I calculated the mean nearest-neighbour distance, density of states near the Fermi level, Fermi velocity and band gap for 6 crystals that contain phosphorus with LDA, using GPAW 26.7.0, and put the results in the table below. As a rule, measured band gaps are larger than those calculated with LDA.

| crystal | structure | mean nearest-neighbour distance (Å) | DOS within 0.2 eV of the Fermi level (states/eV per atom) | mean Fermi velocity (×10⁵ m/s) | band gap (eV) |
|---|---|---|---|---|---|
| GaP | NiAs type | 2.55 | 0.37 | 7.805 | 0.0 |
| WP | WC type | 2.43 | 0.37 | 6.962 | 0.0 |
| HfMoP2 | P-3m1 | 2.48 | 0.39 | 4.061 | 0.0 |
| LiAlPCl | R3m | 2.29 | 0.41 | 2.358 | 0.0 |
| NbP | P6_3/mmc | 2.41 | 0.49 | 4.381 | 0.0 |
| NbP | rock salt | 2.49 | 0.72 | 6.819 | 0.0 |

The mean nearest-neighbour distance ranges from 2.29 Å for LiAlPCl up to 2.55 Å for GaP. There is a general tendency for the mean nearest-neighbour distance to be larger where the Fermi velocity is higher, with some exceptions. WP and HfMoP2 go against it. The Fermi velocity of WP is higher than that of HfMoP2 (6.962 ×10⁵ m/s and 4.061 ×10⁵ m/s), but the mean nearest-neighbour distance of WP is smaller: 2.43 Å compared with 2.48 Å.